We calculated the Drude plasma energy and density of 9 crystals that contain tungsten with PBEsol, using the unnamed code. The results are collected in the table.

| crystal | Drude plasma energy (eV) | density (g/cm³) |
|---|---|---|
| TiAlWMo (F-43m) | 3.678 | 9.634 |
| WSiC2 (P3m1) | 3.825 | 8.498 |
| AlNiWMo (F-43m) | 4.271 | 10.851 |
| TiCuW (P4/nmm) | 4.535 | 11.417 |
| TaW2CN2 (Cm) | 4.597 | 15.801 |
| Rh2W (Cmcm) | 4.701 | 15.304 |
| CoW (P4/mmm) | 6.473 | 15.842 |
| NbW (Cmme) | 7.235 | 13.941 |
| W2Mo (P-3m1) | 7.987 | 16.474 |

W2Mo came out with the highest Drude plasma energy, 7.987 eV, while TiAlWMo had the lowest Drude plasma energy, 3.678 eV. In most cases, the crystals with the higher Drude plasma energy also showed the higher density. An exception to this was found in NbW compared with TaW2CN2: 7.235 eV against 4.597 eV for the Drude plasma energy, which is higher for NbW, but 13.941 g/cm³ against 15.801 g/cm³ for the density, which is lower for NbW.

It was not shown by these calculations that all the crystals can be made. Some of them are only on paper.